The table lists band gap and ionisation energy for 14 films with (0001) faces, calculated with r2SCAN in VASP.

| crystal | crystal structure | film | band gap (eV) | ionisation energy (eV) |
|---|---|---|---|---|
| C(0001) | P6_3/mmc | 4.1 Å, H-capped | 3.44 | 4.113 |
| SiSn(0001) | P-6m2 | 7.0 Å, H-capped | 0.74 | 4.640 |
| BaMo3Te3(0001) | P6_3/m | 4.6 Å | 1.13 | 4.803 |
| Sn(0001) | P6_3/mmc | 7.5 Å, H-capped | 0.54 | 4.805 |
| MgTiO3(0001) | R-3 | 4.6 Å | 3.97 | 5.190 |
| In2O3(0001) | R-3c | 4.9 Å | 1.63 | 5.684 |
| La2O3(0001) | P-3m1 | 12.1 Å | 4.46 | 5.741 |
| TiZnO3(0001) | R-3 | 13.8 Å | 3.55 | 6.590 |
| LuOF(0001) | R-3m | 18.6 Å | 5.11 | 6.759 |
| Ga2O3(0001) | R-3c | 9.0 Å | 3.50 | 7.024 |
| Sc2O3(0001) | P-3m1 | 5.6 Å | 4.46 | 7.408 |
| SnO2(0001) | P3_221 | 6.3 Å | 1.85 | 8.032 |
| LaCl3(0001) | P6_3/m | 4.4 Å | 5.25 | 8.652 |
| BeF2(0001) | P3_121 | 10.4 Å | 7.96 | 10.156 |

Of all entries, BeF2(0001) has the highest ionisation energy (10.156 eV) and C(0001) the lowest ionisation energy (4.113 eV). There is a tendency for the band gap to be larger in crystals whose ionisation energy is higher. The tendency does not hold for SnO2(0001) and La2O3(0001). The ionisation energy of SnO2(0001) is higher, at 8.032 eV against 5.741 eV, but its band gap is smaller: 1.85 eV against 4.46 eV.